Below are 9 phosphorus-doped crystals with their density of states near the Fermi level, distance to the site's neighbours and change in volume per atom, all calculated with r2SCAN+D3(BJ) using VASP 6.6.1.

| crystal | crystal structure | defect | DOS within 0.4 eV of the Fermi level (states/eV per atom) | mean distance to neighbours (Å) | change in volume (%) |
|---|---|---|---|---|---|
| Nb2CS2 | R-3m | P-doped, cell of 35 atoms | 0.28 | 2.5097 | -0.37 |
| TiMoSe2S2 | P3m1 | P-doped, cell of 24 atoms | 0.20 | 2.4158 | -1.36 |
| PdPtTeS | R3m | P-doped, cell of 28 atoms | 0.44 | 2.3203 | 0.53 |
| ZrHf2Te2Se4 | P3m1 | P-doped, cell of 36 atoms | 0.18 | 2.5474 | -1.61 |
| Al5InAs6 | P-3m1 | P-doped, cell of 36 atoms | 0.19 | 2.5574 | -0.72 |
| TiSnSe4 | P2/m | P-doped, cell of 24 atoms | 0.22 | 2.5125 | -1.19 |
| TaMoSe4 | P-3m1 | P-doped, cell of 36 atoms | 0.33 | 2.4301 | -0.31 |
| ZrHf3Te4Se4 | P3m1 | P-doped, cell of 36 atoms | 0.17 | 2.5223 | -0.91 |
| Pt3Se5S | Cm | P-doped, cell of 27 atoms | 0.17 | 2.3982 | -3.65 |

The change in volume per atom ranges from -3.65 % for P-doped Pt3Se5S to 0.53 % for P-doped PdPtTeS. Where the change in volume per atom is larger, the density of states near the Fermi level tends to be higher as well. P-doped Al5InAs6 breaks this tendency: its change in volume per atom is larger than that of P-doped TiSnSe4 (-0.72 % against -1.19 %), yet its density of states near the Fermi level is lower (0.19 states/eV per atom against 0.22 states/eV per atom). Another exception follows from P-doped ZrHf3Te4Se4 and P-doped TiMoSe2S2. Although P-doped ZrHf3Te4Se4 has a larger change in volume per atom (-0.91 %, against -1.36 % for P-doped TiMoSe2S2), its density of states near the Fermi level is lower: 0.17 states/eV per atom against 0.20 states/eV per atom. The 6 crystals that contain selenium have a mean change in volume per atom of -1.51 %, the others one of -0.19 %.